Table of mean nearest-neighbour distance, formation energy and density for crystals that contain carbon

I calculated the mean nearest-neighbour distance, formation energy and density of 14 crystals that contain carbon with PBEsol, using GPAW 26.7.0, and the values are collected in the table below. The mean atomic mass I list is simply worked out from the formula of each crystal.

| crystal | mean atomic mass (u) | mean nearest-neighbour distance (Å) | formation energy (eV/atom) | density (g/cm³) |
|---|---|---|---|---|
| Ta2C (Pbcn) | 124.64 | 2.163 | -0.621 | 15.209 |
| WC (zinc blende) | 97.93 | 2.017 | 0.524 | 12.874 |
| Ta3Nb3C4 (P3m1) | 86.96 | 2.162 | -0.424 | 11.072 |
| TaNb4C2N3 (P-6m2) | 61.86 | 2.208 | -0.929 | 9.462 |
| Sn6C5 (C2/m) | 70.21 | 2.345 | 1.126 | 7.790 |
| AlInFe6C2 (Fm-3m) | 50.09 | 2.046 | -0.092 | 7.708 |
| TaNb2V3C6 (P-6) | 49.30 | 2.038 | 0.001 | 7.413 |
| Zr2Ge2SnC (I-4m2) | 76.40 | 2.391 | 0.026 | 5.477 |
| NbBC2 (P6_3mc) | 31.93 | 1.761 | 0.543 | 5.280 |
| Si4SnC5 (P3m1) | 29.11 | 1.903 | 0.055 | 4.229 |
| Si3GeC2 (C222_1) | 30.15 | 1.993 | 0.167 | 3.760 |
| TiC2O6 (C222) | 18.65 | 1.420 | -1.582 | 2.727 |
| Si9C (I-4) | 26.48 | 2.133 | 0.055 | 2.494 |
| BeB12C2 (R-3m) | 10.85 | 1.633 | -0.034 | 2.439 |

I see a general trend: a larger mean nearest-neighbour distance usually comes with a higher mean atomic mass. TaNb4C2N3 and WC don't fit the trend. Although TaNb4C2N3 has the larger mean nearest-neighbour distance (2.208 Å versus 2.017 Å), its mean atomic mass is lower: 61.86 u against 97.93 u. The mean atomic mass of WC is 97.93 u and that of Si3GeC2 is 30.15 u, even though their mean nearest-neighbour distances are nearly equal (2.017 Å and 1.993 Å).